Cobalt-doped crystals, calculated distance to the site's neighbours, density of states near the Fermi level, change in volume per atom and maximum atomic spin moment

Values of distance to the site's neighbours, density of states near the Fermi level, change in volume per atom and maximum atomic spin moment for 13 cobalt-doped crystals follow. They were calculated with r2SCAN in VASP.

```
crystal  crystal structure                      defect  mean distance to neighbours (Å)  DOS within 0.4 eV of the Fermi level (states/eV per atom)  change in volume (%)  max. spin moment of an atom (μB)
AlIr             CsCl type  Co-doped, cell of 32 atoms                            2.530                                                      0.173                -0.700                               1.4
LiPd2Ge            Heusler  Co-doped, cell of 32 atoms                            2.539                                                      0.393                -0.996                               1.7
OsMo3                Pm-3n  Co-doped, cell of 32 atoms                            2.742                                                      0.931                -0.643                               1.7
Ti2CS             P6_3/mmc  Co-doped, cell of 32 atoms                            2.062                                                      0.327                -0.063                               1.7
LiPd2Sn            Heusler  Co-doped, cell of 32 atoms                            2.680                                                      0.356                -0.545                               1.8
Ag                     hcp  Co-doped, cell of 36 atoms                            2.853                                                      0.371                -0.930                               2.0
PtIr7                 Cmmm  Co-doped, cell of 32 atoms                            2.693                                                      0.960                -0.770                               2.0
NiCu                P4/mmm  Co-doped, cell of 32 atoms                            2.500                                                      1.096                 0.607                               2.1
AuPt3           Cu3Au type  Co-doped, cell of 32 atoms                            2.750                                                      0.957                -1.063                               2.4
Fe2B                I4/mcm  Co-doped, cell of 24 atoms                            2.496                                                      0.483                -0.485                               2.5
TiCrN2              P4/mmm  Co-doped, cell of 32 atoms                            2.154                                                      0.264                -0.092                               2.8
MnB2                P6/mmm  Co-doped, cell of 24 atoms                            2.293                                                      0.239                -0.113                               3.1
Fe3O4                Fd-3m  Co-doped, cell of 28 atoms                            1.932                                                      0.434                 0.330                               3.9
```

On the whole, the distance to the site's neighbours is smaller where the change in volume per atom is larger. The trend does not hold for Co-doped OsMo3 and Co-doped LiPd2Ge. Co-doped OsMo3 has the larger change in volume per atom, -0.643 % against -0.996 %, but its distance to the site's neighbours is larger, 2.742 Å against 2.539 Å. Co-doped NiCu and Co-doped TiCrN2 also depart from the tendency: the change in volume per atom of Co-doped NiCu is larger (0.607 % against -0.092 %), but its distance to the site's neighbours is larger (2.500 Å against 2.154 Å).